## Maximum zone-centre phonon frequency without LO shift and elastic constant C44 of crystals of space group R-3m

The table that follows gathers 9 crystals of space group R-3m together with their maximum zone-centre phonon frequency without LO shift and elastic constant C44. The values are not measured but calculated, with PBE as implemented in the unnamed code.

```
crystal,"max. phonon at Γ, no LO shift (cm⁻¹)",C44 (GPa)
SiC,875.13,119.0
Hf3Ge3N8,757.39,92.9
HfTi4N5,575.96,197.0
ZrGeN2,525.31,71.7
MgGa2Sb2,232.30,16.3
Ge2SeS,190.93,61.9
Pb2SeS,181.81,41.2
Sn2SeS,174.81,43.8
Sb,146.14,28.1
```

No crystal in the table exceeds SiC in maximum zone-centre phonon frequency without LO shift (875.13 cm⁻¹), and none falls below Sb (146.14 cm⁻¹). There is a tendency, though not a strict one, for the maximum zone-centre phonon frequency without LO shift to increase with the elastic constant C44. Consider Sn2SeS and MgGa2Sb2. The elastic constant C44 is 43.8 GPa for Sn2SeS and 16.3 GPa for MgGa2Sb2, so Sn2SeS has the higher elastic constant C44. Its maximum zone-centre phonon frequency without LO shift, however, is lower: 174.81 cm⁻¹, as against 232.30 cm⁻¹. The series Ge2SeS 190.93 cm⁻¹, Sn2SeS 174.81 cm⁻¹, Pb2SeS 181.81 cm⁻¹, in which only one element changes down a group, shows no consistent rise or fall in the maximum zone-centre phonon frequency without LO shift.